Minimum direct gap and ionisation energy of films that contain gallium

Here are 10 films that contain gallium. The columns show minimum direct gap and ionisation energy. These are calculated values. The method is PBEsol, and the program is Quantum ESPRESSO.

```
crystal           crystal structure                     film  minimum direct gap (eV)  ionisation energy (eV)
GaIn2P3(100)                  I-4m2                   10.1 Å                     1.12                    5.14
AlGa2InO6(100)                    –  12 Å, In at the surface                     2.38                    6.63
AlGa4N5(100)                    I-4                   14.1 Å                     0.19                    5.81
Al2GaB3N6(10-10)               P31m                   12.8 Å                     2.44                    4.91
GaIn2As2N(100)                 Imm2                    5.8 Å                     0.84                    4.92
Al2GaN3(010)                      –  14 Å, Al at the surface                     2.53                    5.65
Ga3InSbAs3(010)                  Cm                    6.3 Å                     0.48                    4.92
Ga2InP3(010)                   Imm2                    5.9 Å                     0.83                    5.36
GaInAsN(11-20)                    –   7 Å, As at the surface                     0.47                    4.55
AlGaIn2N4(11-20)                R3m                    8.3 Å                     0.63                    5.20
```

AlGa2InO6(100) has the highest ionisation energy in the table, at 6.63 eV. GaInAsN(11-20) has the lowest, at 4.55 eV. Compare the ionisation energy with the minimum direct gap. No clear pattern appears. Al2GaB3N6(10-10) and GaIn2As2N(100) have nearly the same ionisation energy: 4.91 eV and 4.92 eV. Their minimum direct gap differs clearly: 2.44 eV and 0.84 eV.